### Crystals of space group Pm-3m that contain chlorine: formation energy and lattice parameter a

Here we collect the formation energy and lattice parameter a of 8 crystals of space group Pm-3m that contain chlorine. Every value was calculated with PBEsol, using GPAW 26.7.0.

```
crystal   formation energy (eV/atom)  a (Å)
CsAg3Cl4                       -0.55  5.900
Tl4Br3Cl                       -0.89  6.503
Tl4BrCl3                       -0.93  6.386
Cs3AgCl4                       -1.45  6.619
Ca3BiCl3                       -1.83  5.939
Ca3SbCl3                       -1.91  5.885
Ca3AsCl3                       -2.05  5.689
Ca3PCl3                        -2.07  5.624
```

If you sort the crystals by lattice parameter a, the formation energy generally climbs along with it, if not at every single step. Not every crystal fits, though. Cs3AgCl4 has a larger lattice parameter a than CsAg3Cl4 (6.619 Å against 5.900 Å), yet a lower formation energy (-1.45 eV/atom against -0.55 eV/atom).